For 7 crystals of space group P2/m that contain sulfur, the formation energy, mean nearest-neighbour distance and lattice parameter b were calculated with PBE+D3(BJ), using VASP 6.6.1, and are collected in the table.

```
crystal    formation energy (eV/atom)  mean nearest-neighbour distance (Å)   b (Å)
ZrHfV2S8                      −1.2478                                2.412  3.4123
W2SeS3                        −0.8465                                2.426  3.1852
ZrHfTa2S8                     −1.3876                                2.482  3.4470
ZrHfNb2S8                     −1.3691                                2.486  3.4461
TaBiS4                        −0.7271                                2.506  3.6180
ZrTaTe2S2                     −0.9670                                2.602  3.5264
Sn2Te3S                       −0.1871                                2.882  4.1111
```

In general, the mean nearest-neighbour distance is larger where the lattice parameter b is larger. One exception is given by ZrHfV2S8 and W2SeS3, with values of lattice parameter b of 3.4123 Å and 3.1852 Å and values of mean nearest-neighbour distance of 2.412 Å and 2.426 Å. Here the crystal with the larger lattice parameter b, ZrHfV2S8, has the smaller mean nearest-neighbour distance.